### Calculated formation energy and density of states near the Fermi level for crystals of four elements

Logged here are 11 crystals of four elements with their formation energy and density of states near the Fermi level, computed at the rev-vdW-DF2 level using VASP 6.6.1. Mean atomic masses are worked out from the formulae alone and are not part of the computed results.

```
crystal,structure,mean atomic mass (u),formation energy (eV/atom),DOS within 0.2 eV of the Fermi level (states/eV per atom)
RuWP2Br2,P-6m2,84.44,0.172,1.2
NbFeTe2S2,P-6m2,78.01,-0.329,1.1
HfSiSnC,Pmm2,84.32,0.382,0.7
CoRuSb2O6,P4mm,49.95,-1.025,0.6
NbSnSe3S,P3m1,80.10,-0.496,0.6
Ta2Ge2SnC,P3m1,106.31,0.351,0.5
ZnNiN2Cl2,Amm2,37.16,0.177,0.4
Mg2CuGeO4,Cm,31.10,-1.869,0.3
La2AlFeO6,Pmmm,45.66,-3.090,0.3
HfSi4SnC4,R3m,45.76,-0.058,0.3
InB3P2N2,P-6m2,29.65,0.544,0.1
```

As far as this table goes, knowing the mean atomic mass of a crystal tells one little about its formation energy.